# Minimum optical phonon frequency, bulk modulus, Young's modulus and mean nearest-neighbour distance across crystals of space group Imm2 that contain phosphorus

Below are minimum optical phonon frequency, bulk modulus, Young's modulus and mean nearest-neighbour distance of 16 crystals of space group Imm2 that contain phosphorus. None of the values is measured. They were computed in UPET with PET-OMat-S.

| crystal | min. optical phonon at Γ (cm⁻¹) | bulk modulus (GPa) | Young's modulus (GPa) | mean nearest-neighbour distance (Å) |
|---|---|---|---|---|
| Nb2AsP | 154.65 | 171.68 | 241 | 2.57 |
| Al2GaP2N | 110.73 | 99.75 | 144 | 2.18 |
| Ga5P4N | 80.67 | 83.03 | 135 | 2.23 |
| Al5AsP3N | 81.82 | 89.88 | 124 | 2.27 |
| Al5As2P3 | 80.88 | 75.69 | 110 | 2.40 |
| AlGaInP3 | 75.29 | 71.81 | 103 | 2.42 |
| Al7As6P | 59.58 | 69.35 | 102 | 2.45 |
| AlGa2In2P5 | 56.88 | 69.71 | 99 | 2.43 |
| Al3In2AsP4 | 60.42 | 69.70 | 98 | 2.43 |
| Ga2InAsP2 | 64.07 | 63.70 | 94 | 2.44 |
| Ga3SbPN | 66.20 | 72.96 | 89 | 2.27 |
| Ga3SbAsP | 59.77 | 56.97 | 87 | 2.50 |
| Ga7Sb4P3 | 39.15 | 54.49 | 83 | 2.54 |
| In7As2P5 | 39.38 | 54.76 | 75 | 2.59 |
| In5As2P3 | 47.78 | 53.42 | 74 | 2.60 |
| Ga3BiSbP | 42.27 | 47.14 | 70 | 2.58 |

The trend is negative. A larger mean nearest-neighbour distance usually comes with a lower bulk modulus. Nb2AsP and AlGaInP3 form an exception. Nb2AsP has a larger mean nearest-neighbour distance (2.57 Å against 2.42 Å). Its bulk modulus is higher all the same (171.68 GPa against 71.81 GPa).